**Films with (100) faces: ionisation energy, electron affinity and minimum direct gap**

For 11 films with (100) faces I have computed the ionisation energy, electron affinity and minimum direct gap with PBE+D3(BJ), using CP2K. The results are collected in the table below. The crystal structures used here had previously been relaxed with PBEsol.

| crystal | crystal structure | film | ionisation energy (eV) | electron affinity (eV) | minimum direct gap (eV) |
|---|---|---|---|---|---|
| GeO2(100) | rutile | 13.3 Å | 8.264 | 6.31 | 1.96 |
| SrCa2F6(100) | I4/mmm | 5.9 Å | 6.340 | 0.91 | 5.43 |
| K2MgCl4(100) | I4/mmm | 7.4 Å | 6.071 | 1.92 | 4.51 |
| Mg2Sn3O8(100) | C2/m | 4.9 Å | 6.048 | 3.32 | 2.72 |
| GaAlN2(100) | Pmn2_1 | 9.4 Å | 5.922 | 3.42 | 2.51 |
| Ga2InN3(100) | Cmc2_1 | 5.0 Å | 5.906 | 4.73 | 1.17 |
| AlGa2P3(100) | I-4m2 | 3.9 Å | 5.772 | 3.73 | 2.09 |
| KLaC2O6(100) | Pmn2_1 | 7.7 Å | 5.655 | 2.37 | 3.29 |
| Na3LiAgBr2Cl3(100) | Imm2 | 7.9 Å | 5.494 | 3.11 | 2.59 |
| GaIn2As3(100) | I-4m2 | 4.2 Å | 5.012 | 3.87 | 1.15 |
| Bi2SeO2(100) | I4/mmm | 3.9 Å | 4.947 | 3.39 | 1.56 |

Of the crystals in the table, GeO2(100) has the largest electron affinity, 6.31 eV, and SrCa2F6(100) the smallest, 0.91 eV. I find that minimum direct gap and electron affinity tend to move in opposite directions: where the minimum direct gap is larger, the electron affinity is usually smaller. Consider GeO2(100) and GaIn2As3(100). The minimum direct gap is 1.96 eV for GeO2(100) and 1.15 eV for GaIn2As3(100), so GeO2(100) has the larger minimum direct gap. Its electron affinity, however, is larger: 6.31 eV, as against 3.87 eV.